We calculated the ionisation energy and minimum direct gap of 7 films with (11-20) faces with PBE+D4, using CP2K 2026.2, and the results are given below. The geometries used here came from an earlier relaxation with LDA.

| crystal | crystal structure | film | ionisation energy (eV) | minimum direct gap (eV) |
|---|---|---|---|---|
| AlGaBiAs(11-20) | R3m | 10.5 Å | 4.43 | 0.364 |
| InN(11-20) | wurtzite | 3.5 Å | 5.44 | 1.303 |
| GaSb(11-20) | – | 8 Å, Sb at the surface | 4.68 | 1.325 |
| Ga2SbAs(11-20) | – | 8 Å, As at the surface | 4.88 | 1.371 |
| Ga2SbP(11-20) | – | 8 Å, P at the surface | 5.23 | 1.381 |
| Al2AsP(11-20) | P3m1 | 7.8 Å | 5.72 | 1.820 |
| Na2BrCl(11-20) | R-3m | 4.0 Å | 6.31 | 4.214 |

As a tendency, crystals with a larger minimum direct gap also showed a higher ionisation energy. This did not hold for Ga2SbAs(11-20) and InN(11-20). Ga2SbAs(11-20) had a larger minimum direct gap (1.371 eV, against 1.303 eV for InN(11-20)), and yet its ionisation energy was lower: 4.88 eV against 5.44 eV. The smallest minimum direct gap in the table belonged to AlGaBiAs(11-20) (0.364 eV), the largest to Na2BrCl(11-20) (4.214 eV).